# Calculated effective electron mass, band gap and effective hole mass of crystals that contain strontium

The table below lists the effective electron mass, band gap and effective hole mass of 7 crystals that contain strontium, calculated with PW91 in SIESTA. Prior to these calculations, all structures were relaxed with PBE. The mean atomic mass requires no calculation of the kind reported here, since it is fixed by the chemical formula.

\begin{tabular}{lrrrrr}
\hline
crystal & structure & electron mass (mₑ) & band gap (eV) & mean atomic mass (u) & hole mass (mₑ) \\
\hline
SrSnBi2O6 & R32 & 0.6 & 0.698 & 72.03 & 0.3 \\
SrLi4Se2Br2 & P4/mmm & 0.6 & 2.725 & 48.13 & 0.9 \\
SrIn2S4 & Cccm & 0.3 & 2.220 & 63.64 & 0.9 \\
Sr2TiSnO6 & P4/m & 0.4 & 2.231 & 43.78 & 1.1 \\
Sr2HfSnO6 & P4/m & 0.4 & 3.052 & 56.84 & 1.2 \\
Sr2ZrSnO6 & P4/m & 0.4 & 2.864 & 48.12 & 1.2 \\
Sr3Zr2HfO9 & P-3m1 & 0.5 & 3.343 & 51.19 & 1.3 \\
\hline
\end{tabular}

The band gap ranges from 0.698 eV for SrSnBi2O6 to 3.343 eV for Sr3Zr2HfO9. On the whole, a larger effective hole mass is accompanied by a larger band gap. One departure from the trend concerns Sr2TiSnO6 and SrLi4Se2Br2. With 1.1 mₑ against 0.9 mₑ, Sr2TiSnO6 has the larger effective hole mass, but its band gap (2.231 eV) is smaller than that of SrLi4Se2Br2 (2.725 eV). In the sequence Sr2TiSnO6 2.231 eV, Sr2ZrSnO6 2.864 eV, Sr2HfSnO6 3.052 eV, only one element changes, descending one group of the periodic table, and each step raises the band gap.